**Crystals that contain scandium: minimum direct gap and maximum zone-centre phonon frequency without LO shift**

Scope: 12 crystals that contain scandium. Quantities: minimum direct gap and maximum zone-centre phonon frequency without LO shift. All were calculated with rVV10 in the unnamed code.

| crystal | minimum direct gap (eV) | max. phonon at Γ, no LO shift (cm⁻¹) |
|---|---|---|
| Sc2Ge2O5 (P-3m1) | 1.15 | 517 |
| Sc2GeS4 (R3m) | 0.83 | 349 |
| ScPbAsBr2 (P-6m2) | 0.80 | 306 |
| Sc2GeSb2Te7 (P3m1) | 0.53 | 228 |
| ScSiSe3 (R-3) | 1.31 | 538 |
| ScPbAsI2 (P-6m2) | 0.84 | 290 |
| Sc3GeSbSe7 (P3m1) | 0.90 | 267 |
| ScGe2SbTe5 (P3m1) | 0.46 | 219 |
| Sc3BiTe2Se4 (Cm) | 0.88 | 256 |
| Sc2Ge2S5 (P-3m1) | 1.08 | 337 |
| Sc2CCl2 (P-3m1) | 1.13 | 578 |
| ScGe2SbSe5 (P3m1) | 0.67 | 250 |

The minimum direct gap ranges from 0.46 eV for ScGe2SbTe5 to 1.31 eV for ScSiSe3. Sorting by maximum zone-centre phonon frequency without LO shift roughly sorts by minimum direct gap too. A higher maximum zone-centre phonon frequency without LO shift mostly means a larger minimum direct gap. An exception: Sc2GeS4 has a higher maximum zone-centre phonon frequency without LO shift than Sc3GeSbSe7 (349 cm⁻¹, 267 cm⁻¹), but a smaller minimum direct gap (0.83 eV, 0.90 eV).